### Table of bulk modulus and estimated Vickers hardness: crystals of space group R3m that contain antimony

The table lists the bulk modulus and estimated Vickers hardness of 10 crystals of space group R3m that contain antimony, calculated with PET-MAD-S 1.6 in UPET 0.3.1.

| crystal | bulk modulus (GPa) | estimated Vickers hardness (GPa) |
|---|---|---|
| Al3GaSbAs3 | 62 | 5.5 |
| Ga3In2Sb4P | 47 | 3.8 |
| In5Sb3As2 | 48 | 3.2 |
| Al2GaIn2Sb5 | 47 | 3.5 |
| AlGaIn2Sb4 | 45 | 3.5 |
| Al2Ga2InSb5 | 48 | 3.8 |
| InBSbAs | 66 | 6.3 |
| InBSb2 | 53 | 4.3 |
| Al3GaSb3As | 54 | 4.5 |
| Ga7Sb6As | 51 | 4.7 |

At 6.3 GPa, the estimated Vickers hardness of InBSbAs is the highest in the set, and at 3.2 GPa, that of In5Sb3As2 is the lowest. Crystals with a higher estimated Vickers hardness mostly have a higher bulk modulus as well. The tendency fails for Ga3In2Sb4P and In5Sb3As2. Although Ga3In2Sb4P has the higher estimated Vickers hardness, 3.8 GPa against 3.2 GPa, its bulk modulus of 47 GPa is lower than the 48 GPa of In5Sb3As2. Split by whether they contain arsenic, the crystals differ in mean estimated Vickers hardness: 4.8 GPa for those 5, 3.8 GPa for the others.